**Table of Fermi velocity and density of states near the Fermi level for crystals of space group P4/mmm**

The table lists Fermi velocity and density of states near the Fermi level for 12 crystals of space group P4/mmm. All values were calculated with PBEsol in GPAW. The structures were not relaxed with the method used here. They were relaxed with PBE first.

| crystal | mean Fermi velocity (×10⁵ m/s) | DOS within 0.2 eV of the Fermi level (states/eV per atom) |
|---|---|---|
| MnCdTe2 | 6.074 | 0.3 |
| NbVSiC | 4.327 | 0.7 |
| LiHF2 | 1.782 | 0.6 |
| CoRuSi2 | 4.048 | 0.4 |
| AlTlSeS | 8.135 | 0.4 |
| NbVC2 | 5.021 | 0.5 |
| VMoN2 | 3.731 | 0.9 |
| TaNbSiC | 5.951 | 0.5 |
| CaCoO2 | 2.841 | 0.7 |
| Fe2PdRh | 3.077 | 1.1 |
| Fe2CoAu | 2.753 | 1.0 |
| AlIn3 | 9.865 | 0.5 |

The density of states near the Fermi level and the Fermi velocity tend to run opposite. A higher density of states near the Fermi level usually comes with a lower Fermi velocity. VMoN2 and LiHF2 go against this. The density of states near the Fermi level of VMoN2 is higher, 0.9 states/eV per atom against 0.6 states/eV per atom. Yet its Fermi velocity is higher, 3.731 ×10⁵ m/s against 1.782 ×10⁵ m/s.

The Fermi velocity is highest for AlIn3 (9.865 ×10⁵ m/s) and lowest for LiHF2 (1.782 ×10⁵ m/s). The mean Fermi velocity is 3.214 ×10⁵ m/s for the 3 crystals that contain cobalt and 5.329 ×10⁵ m/s for the rest.